Films with (0001) faces: surface energy and mean nearest-neighbour distance

In this experiment the surface energy and mean nearest-neighbour distance of 11 films with (0001) faces were computed with EAM, and LAMMPS 22 Jul 2025 was used for all runs. The table collects the results.

| crystal | crystal structure | film | surface energy (J/m²) | mean nearest-neighbour distance (Å) |
|---|---|---|---|---|
| Co(0001) | hcp | 14.1 Å | 2.315 | 2.47 |
| Cu(0001) | P6_3/mmc | 10.4 Å | 1.223 | 2.53 |
| WMo3(0001) | R-3m | 3.7 Å | 2.860 | 2.59 |
| CuAu2(0001) | P-3m1 | 13.3 Å | 1.190 | 2.62 |
| TiW4(0001) | R-3m | 4.6 Å | 3.340 | 2.65 |
| Ru(0001) | hcp | 4.3 Å | 3.031 | 2.68 |
| W2Mo5(0001) | R-3m | 12.7 Å | 2.729 | 2.68 |
| Re(0001) | hcp | 11.1 Å | 2.250 | 2.71 |
| Pd2Pt7(0001) | P-31m | 20.3 Å | 2.424 | 2.73 |
| ZrTi3(0001) | P6_3/mmc | 9.4 Å | 1.366 | 2.96 |
| Pb(0001) | hcp | 14.6 Å | 0.347 | 3.45 |

The highest surface energy in this set belongs to TiW4(0001) (3.340 J/m²) and the lowest to Pb(0001) (0.347 J/m²). Sorting by mean nearest-neighbour distance does not put the surface energy values into any recognisable order. For the 3 crystals that contain tungsten, the surface energy averages 2.976 J/m². The others average 1.768 J/m².